In this example we computed the distance to the site's neighbours and change in volume per atom of 10 point defects in crystals that contain gallium. Every calculation used PBE and was run in GPAW.

| crystal | crystal structure | defect | mean distance to neighbours (Å) | change in volume (%) |
|---|---|---|---|---|
| YGa2 | P6/mmm | 25% Sn | 2.668 | 7.57 |
| GaIn2Sb3 | Pm | 25% Pb | 3.004 | 3.16 |
| Ga | Cmce | 3.12% Pb, +2.4% biaxial strain in the (100) plane | 2.996 | 2.72 |
| GaIn3As4 | P-43m | Pb-doped, cell of 32 atoms | 2.811 | 2.63 |
| LiGa2Pd | Heusler | Ge-doped, cell of 32 atoms | 2.685 | 0.29 |
| AlGa2As3 | Cm | 12.5% Zn, −1.6% biaxial strain in the (10-10) plane | 2.451 | 0.00 |
| GaAs | zinc blende | Zn-doped, cell of 32 atoms | 2.465 | -0.35 |
| GaIn2As3 | P3m1 | Cd-doped, cell of 24 atoms | 2.639 | -0.39 |
| AlGa2Sb3 | P3m1 | 12.5% Zn | 2.650 | -0.54 |
| Ga2SbAs | P-4m2 | S-doped, cell of 32 atoms | 2.535 | -0.99 |

When we sorted the crystals by distance to the site's neighbours, the change in volume per atom mostly rose along with it: where the distance to the site's neighbours was larger, the change in volume per atom was usually larger too. Not all crystals followed this. Compared with AlGa2As3 with 12.5% Zn, AlGa2Sb3 with 12.5% Zn had a larger distance to the site's neighbours, 2.650 Å against 2.451 Å, and still a smaller change in volume per atom, -0.54 % against 0.00 %. A second case that broke the pattern involved Ga with 3.12% Pb and YGa2 with 25% Sn. For Ga with 3.12% Pb we obtained a distance to the site's neighbours of 2.996 Å and a change in volume per atom of 2.72 %, and for YGa2 with 25% Sn a distance to the site's neighbours of 2.668 Å and a change in volume per atom of 7.57 %. So Ga with 3.12% Pb had the larger distance to the site's neighbours, but its change in volume per atom was smaller. With a distance to the site's neighbours of 2.668 Å, YGa2 with 25% Sn was almost level with Ge-doped LiGa2Pd at 2.685 Å. The change in volume per atom, however, was 7.57 % for YGa2 with 25% Sn and 0.29 % for Ge-doped LiGa2Pd.